### Crystals of 5 elements: effective hole mass, band gap and effective electron mass

The table below lists the effective hole mass, band gap and effective electron mass of 11 crystals of 5 elements, all of which I calculated with LDA in Quantum ESPRESSO.

| crystal | hole mass (mₑ) | band gap (eV) | electron mass (mₑ) |
|---|---|---|---|
| AlGa6InAs6P2 (Cm) | 0.113 | 0.6 | 0.050 |
| Mg2Ge2SbAs2P (C2) | 0.147 | 0.7 | 0.095 |
| ScAlGa2In2N6 (P1) | 2.071 | 1.9 | 0.254 |
| Y2Sc6AlInN10 (P1) | 0.515 | 0.4 | 0.283 |
| HfSiGeSnO8 (I-4m2) | 2.169 | 2.4 | 0.346 |
| Zn4AsPH2O10 (P1) | 2.546 | 2.8 | 0.396 |
| Ca2MgCdSi4O12 (C2) | 2.429 | 4.3 | 0.436 |
| BaSrZrTiO6 (Pmmm) | 1.254 | 2.3 | 0.564 |
| CsRbIn2Br3F3 (R3m) | 1.234 | 2.3 | 0.646 |
| Ba6Na2BiSbO12 (R-3) | 2.254 | 2.2 | 0.675 |
| ZrSi2GeN4O2 (P1) | 1.478 | 3.3 | 1.417 |

No crystal here exceeds the band gap of Ca2MgCdSi4O12, which is 4.3 eV, and none falls below that of Y2Sc6AlInN10, which is 0.4 eV. I see a general tendency for the effective hole mass to be larger in crystals whose band gap is larger. The tendency does not hold for ZrSi2GeN4O2 and Ba6Na2BiSbO12: with 3.3 eV the band gap of ZrSi2GeN4O2 is larger than the 2.2 eV of Ba6Na2BiSbO12, while the effective hole mass of ZrSi2GeN4O2, 1.478 mₑ, is smaller than that of Ba6Na2BiSbO12, 2.254 mₑ. The 6 crystals that contain oxygen have a mean band gap of 2.9 eV. The others average 1.2 eV.